Crystals that contain praseodymium: formation energy and volume per atom

The table below holds 15 crystals that contain praseodymium. Its columns give the formation energy and volume per atom. The values come from calculations with PBE in VASP. The mean atomic mass follows from the formula, not from the calculations.

```
crystal              mean atomic mass (u)  formation energy (eV/atom)  volume per atom (Å³)
Pr4MgNi (F-43m)                       108                       -0.15                  29.5
Pr2MnGe2 (P4/mbm)                      96                       -0.53                  23.9
PrTlFe (Pnma)                         134                        0.09                  23.9
Pr2Fe6Sn3 (Amm2)                       88                       -0.11                  19.6
PrGa2NiPt (P2_1/c)                    107                       -0.69                  19.2
Pr2Mn3Ge4 (P2_1/c)                     82                       -0.34                  19.2
PrV2SbC (Cmcm)                         75                       -0.28                  18.1
Pr3Fe6Ge2 (Im-3m)                      82                       -0.13                  17.2
Pr3Ga2Ni6 (Im-3m)                      83                       -0.43                  17.1
Pr3Ni6Si2 (Im-3m)                      76                       -0.51                  16.4
Pr2Ni7P4 (Pmn2_1)                      63                       -0.84                  14.1
Pr2Mn2OsB5 (C2)                        64                       -0.38                  13.5
Pr2Cr5Co6Ni6 (R-3m)                    66                        0.00                  13.1
PrNbNi11 (Imm2)                        68                       -0.17                  12.8
Pr3Fe8B6 (Fmmm)                        55                       -0.26                  12.1
```

Crystals with a higher mean atomic mass mostly have a larger volume per atom as well. This is a tendency, not a strict rule. Compare PrNbNi11 with Pr2Ni7P4. The mean atomic mass of PrNbNi11 is higher, 68 u against 63 u. But the volume per atom of PrNbNi11 is smaller, 12.8 Å³ against 14.1 Å³. Likewise, compare Pr3Ga2Ni6 with PrV2SbC. The mean atomic mass of Pr3Ga2Ni6 is 83 u, and that of PrV2SbC is 75 u. The higher mean atomic mass belongs to Pr3Ga2Ni6. The volume per atom of Pr3Ga2Ni6 is nevertheless smaller, with 17.1 Å³ against 18.1 Å³. The mean atomic mass of Pr4MgNi is 108 u, and that of PrGa2NiPt is 107 u. These are close. The volume per atom is not: 29.5 Å³ for Pr4MgNi, 19.2 Å³ for PrGa2NiPt. Pr4MgNi has the largest volume per atom here, 29.5 Å³. Pr3Fe8B6 has the smallest, 12.1 Å³.